The change in volume per atom, distance to the site's neighbours and substitution energy in this table were calculated for 6 antimony-doped crystals with MACE-MPA-0. The calculations were run in MACE.

| crystal | crystal structure | defect | change in volume (%) | mean distance to neighbours (Å) | substitution energy (eV) |
|---|---|---|---|---|---|
| Zn6SeS5 | Cm | Sb-doped, cell of 24 atoms | 3.3 | 2.529 | 2.79 |
| Ge3Sn3N8 | P-6 | Sb-doped, cell of 28 atoms | −0.4 | 1.991 | 1.08 |
| Sc4C3 | I-43d | Sb-doped, cell of 28 atoms | 7.6 | 2.660 | 1.38 |
| Ge3N4 | Fd-3m | Sb-doped, cell of 28 atoms | 3.7 | 2.050 | 2.83 |
| Si3Sn | P-4m2 | Sb-doped, cell of 32 atoms | −0.2 | 2.630 | 0.21 |
| Cu2HgSnTe4 | I-42m | Sb-doped, cell of 32 atoms | 0.7 | 2.940 | 0.72 |

Taken as a whole, the table shows a tendency for the substitution energy to be higher in crystals whose change in volume per atom is larger. Sb-doped Sc4C3 goes against this trend. Its change in volume per atom is larger than that of Sb-doped Zn6SeS5, 7.6 % against 3.3 %. Yet its substitution energy is lower, 1.38 eV against 2.79 eV.

The energies listed are for neutral defects, where atoms are exchanged with the pure elements.